Point defects in crystals that contain oxygen: change in volume per atom and distance to the site's neighbours

The rows hold 14 point defects in crystals that contain oxygen. Their change in volume per atom and distance to the site's neighbours are calculated values, obtained with PET-OMAD-S in UPET 0.3.1.

```
crystal    crystal structure                                          defect  change in volume (%)  mean distance to neighbours (Å)
Li2ZrMoO6                 R3                       W-doped, cell of 40 atoms                   0.1                            1.936
AlCuO2                  R-3m                      Hg-doped, cell of 28 atoms                   2.4                            2.109
Zn3GaInO6                R3m                                         16.7% F                   5.3                            2.368
HfWO5                     Pm                      Cl-doped, cell of 28 atoms                   3.3                            2.543
K3NbO8                 I-42m                      Rb-doped, cell of 48 atoms                   1.1                            2.809
ZnSnO3                   R-3                                        12.5% Ta                  -0.1                            2.008
InGaZnO4                 R3m                                         3.57% F                   0.7                            2.188
ScGaCu2O4              P-3m1                      In-doped, cell of 32 atoms                   2.8                            2.166
NaPd3O4                Pm-3n                      Hf-doped, cell of 32 atoms                   1.9                            2.236
HfGeO4                  Cmmm  25% F, −0.8% biaxial strain in the (010) plane                   0.0                            2.076
ZrHfNb2O8              P-4m2                                         12.5% H                  -1.7                            2.002
MgZnO2                  Ama2                      Ga-doped, cell of 32 atoms                   0.6                            1.887
ZnCdSn2O6                 R3                      Ga-doped, cell of 40 atoms                  -1.4                            2.030
Ga2CdO4               spinel                      Pb-doped, cell of 28 atoms                   4.1                            2.260
```

Where the distance to the site's neighbours is larger, the change in volume per atom is mostly larger too. One exception is Ga-doped ZnCdSn2O6. Its distance to the site's neighbours is larger than that of Ga-doped MgZnO2, 2.030 Å against 1.887 Å. Yet its change in volume per atom is smaller, -1.4 % against 0.6 %.